Films that contain iron: surface energy and mean nearest-neighbour distance

The surface energy and mean nearest-neighbour distance shown here for 12 films that contain iron come from SevenNet-0 calculations run in SevenNet 0.13.0.

```
crystal          crystal structure    film  surface energy (J/m²)  mean nearest-neighbour distance (Å)
VFeB2(010)                    Amm2   6.0 Å                  2.958                                 1.95
FeB(001)                      Pnma   6.0 Å                  2.579                                 1.91
FeNiB(010)                    Ima2   5.0 Å                  2.465                                 1.97
Fe3Co2(0001)                  R-3m  12.3 Å                  2.329                                 2.37
Fe2Ru(001)                    Fmmm   6.2 Å                  2.217                                 2.54
Fe3CoNi2(010)                 C2/m   7.2 Å                  1.977                                 2.47
Fe2NiRu(110)                P4/mmm   6.3 Å                  1.807                                 2.47
MnFe5(100)                    C2/m   6.8 Å                  1.601                                 2.43
FePt(110)                   P4/mmm   9.5 Å                  1.465                                 2.60
ZnAl3FeNi3(110)               P4mm  10.3 Å                  1.410                                 2.44
MnGaFeAs(001)                 P2_1  14.1 Å                  0.886                                 2.40
FeTe2(001)                    Pnnm   3.8 Å                  0.484                                 2.58
```

Where the surface energy is higher, the mean nearest-neighbour distance tends to be smaller. Against the tendency, Fe2Ru(001) has a higher surface energy than MnGaFeAs(001) (2.217 J/m² against 0.886 J/m²) and still a mean nearest-neighbour distance that is larger, 2.54 Å against 2.40 Å. The largest mean nearest-neighbour distance in the table belongs to FePt(110) (2.60 Å), the smallest to FeB(001) (1.91 Å).